The values in the table are computed ones: the Sommerfeld coefficient and maximum instantaneous d-shell moment of 13 crystals of the Cu3Au type, from PBEsol+DMFT runs in w2dynamics. We did not relax the structures with the same method. They had been relaxed with PBEsol before these calculations. The calculations assume a paramagnet at 600 K.

```
crystal,Sommerfeld coefficient γ (mJ/(K²·mol of atoms)),max. instantaneous moment of a d shell (μB)
CrRh3,7.459,2.623
MnIr3,6.120,2.598
Mn3Pt,14.358,2.472
Fe3Sn,29.902,2.296
TiFe3,12.467,1.955
NbFe3,9.177,1.913
TaFe3,9.098,1.887
Fe3Mo,6.249,1.867
Co3Pt,15.330,1.670
Co3Rh,11.735,1.639
TiCo3,5.659,1.617
AlCo3,10.428,1.504
Ni3Pt,9.528,1.053
```

Sorted from the largest Sommerfeld coefficient to the smallest Sommerfeld coefficient, the list starts with Fe3Sn at 29.902 mJ/(K²·mol of atoms) and ends with TiCo3 at 5.659 mJ/(K²·mol of atoms). Knowing the maximum instantaneous d-shell moment of a crystal in this table tells you little about its Sommerfeld coefficient.